Results for films with (010) faces: surface energy and mean nearest-neighbour distance

Listed below are 11 films with (010) faces with their surface energy and mean nearest-neighbour distance. All values were calculated with PET-MAD-S 1.6 in UPET 0.3.1.

```
crystal        crystal structure    film  surface energy (J/m²)  mean nearest-neighbour distance (Å)
SiGeO4(010)                   Pc  14.1 Å                    1.6                                 1.64
KClO3(010)                P2_1/m   8.4 Å                    0.2                                 1.73
Ta2O5(010)                  Pmmn   6.6 Å                    0.8                                 1.92
HfO2(010)                 P2_1/c  10.3 Å                    2.8                                 2.03
Ti2Mo2CN(010)               Imm2   8.4 Å                    2.3                                 2.04
PtIrGe2(010)              Pmc2_1  12.6 Å                    1.8                                 2.43
RuTeSe(010)               Pmn2_1   6.2 Å                    1.0                                 2.45
Cd3TeSeS(010)                 Cm   6.5 Å                    0.4                                 2.57
TiW(010)                    Cmmm   9.1 Å                    2.6                                 2.67
SiSn2Pb(010)              P2_1/m   4.4 Å                    0.5                                 2.76
GaAlSb2(010)                  Cm   5.5 Å                    0.3                                 2.81
```

The surface energy ranges from 0.2 J/m² for KClO3(010) to 2.8 J/m² for HfO2(010). Within this table, the surface energy gives no clear indication of the mean nearest-neighbour distance.